Volume per atom and formation energy for a set of crystals of space group Fm-3m

Calculations with PBE+U in VASP give the volume per atom and formation energy of the 18 crystals of space group Fm-3m listed here.

| crystal | volume per atom (Å³) | formation energy (eV/atom) |
|---|---|---|
| SmEuB12 | 10.17 | -0.465 |
| Rb2GdAgI6 | 45.19 | -1.410 |
| Ba2NiReO6 | 13.44 | -2.476 |
| Gd6AlCd22 | 23.92 | -0.197 |
| K2TlFeF6 | 19.16 | -2.698 |
| Cr3TlF10 | 11.59 | -2.489 |
| Cs2InNiF6 | 17.56 | -2.609 |
| Cs2RbCrF6 | 20.47 | -3.118 |
| Cs2MnAuF6 | 17.96 | -2.465 |
| Eu2TmTaO6 | 14.54 | -3.558 |
| K2CrAgF6 | 16.44 | -2.739 |
| Rb2NaFeF6 | 15.98 | -2.969 |
| K2NaFeF6 | 15.14 | -2.972 |
| Cs3CrF6 | 22.05 | -3.093 |
| MnCd2WO6 | 12.79 | -1.637 |
| Sr2MnReO6 | 13.32 | -2.628 |
| K2CoNiF6 | 13.68 | -2.678 |
| Gd6Ag23Ge | 20.77 | -0.211 |

In this table, the formation energy and the volume per atom show no clear relation to each other. Among these crystals, the volume per atom is largest for Rb2GdAgI6 and smallest for SmEuB12, at 45.19 Å³ and 10.17 Å³ respectively. Of the crystals listed, 3 contain gadolinium. Their mean volume per atom is 29.96 Å³, while that of the others is 15.62 Å³.